This table lists minimum optical phonon frequency, density and maximum zone-centre phonon frequency without LO shift for 6 crystals of space group Amm2. All values were calculated with PBEsol in Quantum ESPRESSO.

```
crystal    min. optical phonon at Γ (cm⁻¹)  density (g/cm³)  max. phonon at Γ, no LO shift (cm⁻¹)
RbNbSe3                              54.58             5.10                                   291
NaNbO3                               53.46             4.39                                   626
Ba2TiSnO6                            96.40             6.61                                   683
BaSrZr2O6                           -33.07             5.81                                   753
ZnGeO3                               43.50             4.32                                   820
HfPN3                                74.17             5.84                                  1101
```

The density ranges from 4.32 g/cm³ for ZnGeO3 to 6.61 g/cm³ for Ba2TiSnO6. The densities mostly follow the minimum optical phonon frequencies. A crystal with a higher minimum optical phonon frequency usually has a higher density. Compare NaNbO3 with BaSrZr2O6. The minimum optical phonon frequency of NaNbO3, 53.46 cm⁻¹, is higher than the -33.07 cm⁻¹ of BaSrZr2O6. The density of NaNbO3, 4.39 g/cm³, is lower than the 5.81 g/cm³ of BaSrZr2O6. This goes against the tendency. The table lists imaginary phonon frequencies as negative values. A structure with at least one such value is not stable in this form.